The Fermi velocity, maximum atomic spin moment and degree of spin polarisation near the Fermi level of 15 crystals of two elements appear in the table that follows. They come from calculations with AM05, carried out in VASP. All geometries were taken from earlier relaxations with PBEsol.

| crystal | mean Fermi velocity (×10⁵ m/s) | max. spin moment of an atom (μB) | degree of spin polarisation (%) |
|---|---|---|---|
| CoCu (CsCl type) | 3.217 | 1.42 | 68 |
| FeCo (Cmmm) | 3.316 | 2.55 | 67 |
| CoCu (NiAs type) | 3.125 | 1.53 | 66 |
| FeCo (CsCl type) | 3.556 | 2.72 | 61 |
| TiCo3 (Cu3Au type) | 2.271 | 0.95 | 46 |
| HfV (WC type) | 2.380 | 0.95 | 45 |
| MnFe3 (Cmmm) | 2.958 | 2.21 | 42 |
| FeNi (P4/mmm) | 4.573 | 2.58 | 41 |
| Ni3Ir (Pmm2) | 1.799 | 0.68 | 40 |
| GaNi3 (Cu3Au type) | 2.279 | 0.26 | 40 |
| AlNi3 (Cu3Au type) | 2.329 | 0.24 | 37 |
| FeCo (R-3m) | 2.653 | 2.34 | 37 |
| GaFe3 (Cu3Au type) | 2.810 | 2.33 | 30 |
| Co3Ir (Pmm2) | 2.688 | 1.71 | 8 |
| TiCu (CsCl type) | 2.022 | 0.54 | 3 |

- As a general tendency, where the maximum atomic spin moment is larger, the Fermi velocity is higher too.
- This does not hold for every pair. Although the maximum atomic spin moment of FeCo (R-3m) (2.34 μB) is larger than that of CoCu (CsCl type) (1.42 μB), the Fermi velocity of FeCo (R-3m) is lower: 2.653 ×10⁵ m/s against 3.217 ×10⁵ m/s.
- Splitting the table, the mean Fermi velocity is 3.311 ×10⁵ m/s for the 6 crystals that contain iron and 2.457 ×10⁵ m/s for the remaining ones.
- The highest Fermi velocity in the table belongs to FeNi, at 4.573 ×10⁵ m/s, and the lowest to Ni3Ir, at 1.799 ×10⁵ m/s.
- The maximum atomic spin moment hardly distinguishes FeCo (Cmmm) (2.55 μB) from FeNi (2.58 μB), yet their Fermi velocities differ markedly, at 3.316 ×10⁵ m/s and 4.573 ×10⁵ m/s.